For this exercise we take 17 films with (11-20) faces and tabulate their ionisation energy, electron affinity and minimum direct gap. Every value was calculated with PBEsol, using VASP.

| crystal | crystal structure | film | ionisation energy (eV) | electron affinity (eV) | minimum direct gap (eV) |
|---|---|---|---|---|---|
| BaSrO2(11-20) | P-6m2 | 9.1 Å | 2.167 | 1.14 | 1.0 |
| GaBiO3(11-20) | R3c | 5.5 Å | 5.199 | 2.73 | 2.5 |
| ZrSiC2(11-20) | R3m | 9.9 Å | 3.659 | 2.88 | 0.9 |
| YAlInN3(11-20) | P3m1 | 8.1 Å | 3.953 | 3.12 | 1.0 |
| Be3CdSeS3(11-20) | R3m | 7.2 Å | 5.683 | 3.42 | 2.3 |
| CdPbSeS(11-20) | R3m | 4.0 Å | 5.149 | 3.45 | 2.1 |
| SrCaAl4Si4(11-20) | – | 8 Å, Ca at the surface | 4.027 | 3.58 | 0.9 |
| Zn3TeSeS(11-20) | P3m1 | 6.0 Å | 5.574 | 3.74 | 2.0 |
| AgBiPI(11-20) | R3m | 4.1 Å | 4.555 | 3.83 | 0.9 |
| ZnCdSe2(11-20) | P3m1 | 6.2 Å | 5.862 | 3.92 | 1.9 |
| CdHg2Te3(11-20) | P3m1 | 6.9 Å | 5.003 | 4.05 | 1.0 |
| AlP(11-20) | wurtzite | 11.6 Å | 5.778 | 4.05 | 1.7 |
| GaInP2(11-20) | R3m | 7.9 Å | 5.063 | 4.11 | 1.0 |
| AlBSb2(11-20) | R3m | 4.0 Å | 5.180 | 4.13 | 1.1 |
| VGaC2(11-20) | P6_3mc | 4.9 Å | 4.537 | 4.19 | 0.5 |
| ZnSiP2(11-20) | R3m | 3.8 Å | 5.860 | 4.35 | 1.5 |
| AlAgS2(11-20) | P3m1 | 5.2 Å | 5.502 | 4.64 | 1.1 |

Crystals with a larger minimum direct gap tend, on the whole, to have a higher ionisation energy as well. This does not hold for every pair. Although the minimum direct gap of GaBiO3(11-20) (2.5 eV) is larger than that of ZnSiP2(11-20) (1.5 eV), the ionisation energy of GaBiO3(11-20) is lower: 5.199 eV against 5.860 eV. A further case runs against the trend. For BaSrO2(11-20) the minimum direct gap is 1.0 eV and for VGaC2(11-20) it is 0.5 eV, so BaSrO2(11-20) has the larger minimum direct gap. Even so, the ionisation energy of BaSrO2(11-20), 2.167 eV, is lower than the 4.537 eV of VGaC2(11-20). The 4 crystals that contain selenium have a mean minimum direct gap of 2.1 eV, while the others average 1.2 eV.